For 12 crystals of three elements, the effective hole mass, effective electron mass and band gap were calculated with PBE using Quantum ESPRESSO, and the results are collected in the table below. Each structure had already been relaxed with LDA, and these calculations were performed on the resulting geometries.

\begin{tabular}{lrrrr}
\hline
crystal & structure & hole mass (mₑ) & electron mass (mₑ) & band gap (eV) \\
\hline
ZrHf3O8 & C2/m & 2.01 & 0.8 & 4.0 \\
Li5AgCl6 & C2/m & 1.73 & 0.6 & 3.8 \\
Sc2ZnO4 & spinel & 0.97 & 0.5 & 3.2 \\
Al5GaN6 & P31m & 0.70 & 0.3 & 3.9 \\
Sc2CdS4 & Ama2 & 0.61 & 1.2 & 1.8 \\
Ca4P2O & I4/mmm & 0.54 & 0.3 & 1.2 \\
TiRuO3 & R3c & 0.53 & 1.0 & 0.3 \\
ScAlN2 & R-3m & 0.45 & 0.3 & 0.5 \\
InAlN2 & P3m1 & 0.44 & 0.2 & 1.0 \\
LiBeAs & P4/nmm & 0.29 & 0.3 & 1.0 \\
Ga2AsP & P3m1 & 0.17 & 0.2 & 1.2 \\
Ga5As3P2 & I-4m2 & 0.15 & 0.1 & 1.2 \\
\hline
\end{tabular}

At 2.01 mₑ, the effective hole mass of ZrHf3O8 exceeds that of every other entry, and at 0.15 mₑ, the effective hole mass of Ga5As3P2 is below all the rest. There is a general tendency for the effective electron mass to be larger where the effective hole mass is larger, although the pattern is not strict. Li5AgCl6 and Sc2CdS4 illustrate an exception: the effective hole mass of Li5AgCl6 (1.73 mₑ) is larger than that of Sc2CdS4 (0.61 mₑ), but the effective electron mass of Li5AgCl6 (0.6 mₑ) is smaller than that of Sc2CdS4 (1.2 mₑ). Although the effective hole mass of Ca4P2O (0.54 mₑ) is close to that of TiRuO3 (0.53 mₑ), their effective electron masses differ markedly: 0.3 mₑ against 1.0 mₑ. It is usual for PBE to give band gaps below the measured values.